### Calculated lattice parameter a and lattice parameter b of crystals of space group Cmme

In the following table I have gathered the lattice parameter a and lattice parameter b of 14 crystals of space group Cmme, which were obtained from EAM calculations carried out in LAMMPS. The mean atomic mass is included for comparison, and it is obtained from the chemical formula rather than from the calculations.

\begin{tabular}{lrrr}
\hline
crystal & a (Å) & b (Å) & mean atomic mass (u) \\
\hline
TaW & 3.21 & 4.5643 & 182.39 \\
TaWMo4 & 3.17 & 4.4881 & 124.77 \\
TiMo & 3.17 & 4.5743 & 71.91 \\
TiW & 3.17 & 4.5771 & 115.85 \\
W2Mo & 3.16 & 4.4717 & 154.54 \\
WMo & 3.16 & 4.4692 & 139.90 \\
AgW & 3.16 & 4.5845 & 145.86 \\
WMo3 & 3.16 & 4.4629 & 117.92 \\
AgMo & 3.15 & 4.5753 & 101.91 \\
FeMo & 3.09 & 4.2982 & 75.90 \\
Fe2Ni & 2.95 & 3.9108 & 56.79 \\
AuPt & 2.84 & 4.7828 & 196.03 \\
FeCo & 2.83 & 4.0113 & 57.39 \\
CoCu & 2.70 & 4.1585 & 61.24 \\
\hline
\end{tabular}

Of all the crystals in the table, AuPt has the largest lattice parameter b at 4.7828 Å, while Fe2Ni has the smallest lattice parameter b at 3.9108 Å. In most cases, the crystals with a higher mean atomic mass are also the ones whose lattice parameter b is larger, so the two properties tend to rise together. W2Mo does not follow this trend, however: its mean atomic mass is higher than that of TiW (154.54 u against 115.85 u), yet its lattice parameter b, 4.4717 Å, is smaller than the 4.5771 Å of TiW. Likewise, when WMo is compared with TiMo, the mean atomic mass is higher for WMo (139.90 u rather than 71.91 u), and yet its lattice parameter b is smaller (4.4692 Å rather than 4.5743 Å).